Here we look at 15 films with (10-10) faces. Their work function and surface energy, given in the table, come from calculations with PBE carried out in GPAW.

\begin{tabular}{lrrrr}
\hline
crystal & crystal structure & film & work function (eV) & surface energy (J/m²) \\
\hline
Mg5In(10-10) & P-62m & 14.4 Å & 3.4 & 0.71 \\
HfTiN2(10-10) & P-3m1 & 5.3 Å & 3.9 & 1.56 \\
TiS(10-10) & NiAs type & 11.3 Å & 4.0 & 1.02 \\
ZrTi2N3(10-10) & P-3m1 & 10.7 Å & 4.0 & 2.48 \\
Ta2NbC3(10-10) & P-3m1 & 8.2 Å & 4.2 & 3.25 \\
CrGeTe2(10-10) & P-3m1 & 14.4 Å & 4.3 & 0.23 \\
WN(10-10) & wurtzite & 7.6 Å & 4.4 & 1.32 \\
Ag(10-10) & P6\_3/mmc & 7.6 Å & 4.5 & 0.77 \\
MnZnTe2(10-10) & P-3m1 & 3.6 Å & 4.6 & 0.32 \\
Al3Pt2(10-10) & P-3m1 & 11.0 Å & 4.7 & 1.89 \\
TlSe(10-10) & P6\_3/mmc & 9.0 Å & 4.7 & 0.12 \\
WC(10-10) & NiAs type & 7.6 Å & 4.7 & 2.52 \\
Ru(10-10) & hcp & 11.8 Å & 4.8 & 2.94 \\
Co2NiSi6(10-10) & P-3m1 & 6.6 Å & 4.8 & 1.81 \\
NiAs(10-10) & NiAs type & 6.3 Å & 4.9 & 0.83 \\
\hline
\end{tabular}

The surface energy ranges from 0.12 J/m² for TlSe(10-10) up to 3.25 J/m² for Ta2NbC3(10-10). The work function does not follow the surface energy in any obvious way here.